This table holds the calculated density of states near the Fermi level, density, minimum optical phonon frequency and maximum zone-centre phonon frequency without LO shift of 12 crystals of two elements. The calculations were done in the unnamed code at the HSE06 level.

```
crystal   structure  DOS within 0.2 eV of the Fermi level (states/eV per atom)  density (g/cm³)  min. optical phonon at Γ (cm⁻¹)  max. phonon at Γ, no LO shift (cm⁻¹)
RuS2         rutile                                                        0.3              5.4                            −44.8                                489.64
Nb5Mo3       P4/mmm                                                        0.7              9.3                             44.6                                259.50
LaGa2      I4_1/amd                                                        0.5              6.5                             61.0                                239.18
FeNi3    Cu3Au type                                                        0.2              8.5                            212.9                                301.83
V7Co         I4/mmm                                                        0.6              6.9                            135.6                                337.84
VMo7         P4/mmm                                                        0.5              9.9                            156.7                                295.42
V7Mn         I4/mmm                                                        0.9              6.8                            110.6                                314.97
MoP2         Cmc2_1                                                        0.1              6.1                            224.4                                559.43
TiSi      NiAs type                                                        0.4              4.3                            174.3                                437.95
Cu2Ag        P4/nmm                                                        0.3              8.9                             53.8                                214.53
Ni5Sn           R32                                                        0.7              9.6                             97.0                                268.48
Al5Cu          C2/m                                                        0.4              3.5                            103.1                                349.09
```

The highest density in the table belongs to VMo7, with 9.9 g/cm³, and the lowest to Al5Cu, with 3.5 g/cm³. On the whole, a higher maximum zone-centre phonon frequency without LO shift tends to come with a lower density. This does not hold for FeNi3 and LaGa2. The maximum zone-centre phonon frequency without LO shift of FeNi3 is higher (301.83 cm⁻¹ against 239.18 cm⁻¹), but its density of 8.5 g/cm³ is higher than the 6.5 g/cm³ of LaGa2.

Look for negative entries among the phonon frequencies. Each one marks an imaginary frequency, which means the structure would not stay in this form.